**Computed maximum atomic spin moment, change in volume per atom and substitution energy for phosphorus-doped crystals**

The table below lists the calculated maximum atomic spin moment, change in volume per atom and substitution energy of 8 phosphorus-doped crystals. All values were obtained with r2SCAN+D3(BJ) in the unnamed plane-wave code.

```
crystal    crystal structure                     defect  max. spin moment of an atom (μB)  change in volume (%)  substitution energy (eV)
SnSeS                   P2/m  P-doped, cell of 24 atoms                               0.4                  -1.7                      2.05
VSe2               CdI2 type  P-doped, cell of 27 atoms                               1.3                  -1.5                      1.19
KNaSe           half-Heusler  P-doped, cell of 24 atoms                               0.6                   0.3                      3.57
HgO                     Pnma  P-doped, cell of 32 atoms                               0.3                   2.8                      2.08
MgAl2O4                 Cmcm  P-doped, cell of 70 atoms                               0.4                   3.0                     10.10
Ti4Bi2O11               C2/m  P-doped, cell of 34 atoms                               0.2                   4.9                      7.23
Li2O            antifluorite  P-doped, cell of 48 atoms                               0.4                   6.4                      7.93
VO2                 P4_2/mnm  P-doped, cell of 24 atoms                               1.1                  13.0                      5.80
```

Of all the entries, P-doped MgAl2O4 reaches the highest substitution energy, 10.10 eV, whereas P-doped VSe2 shows the lowest, 1.19 eV. Crystals with a larger change in volume per atom tend to have a higher substitution energy as well.

The trend does not hold for P-doped VO2 and P-doped MgAl2O4. Although the change in volume per atom of P-doped VO2, 13.0 %, is larger than that of P-doped MgAl2O4, 3.0 %, its substitution energy is lower, at 5.80 eV against 10.10 eV. The 3 crystals that contain selenium have a mean substitution energy of 2.27 eV, while the others average 6.63 eV.

The defects are neutral, and their energies refer to atoms exchanged with the pure elements.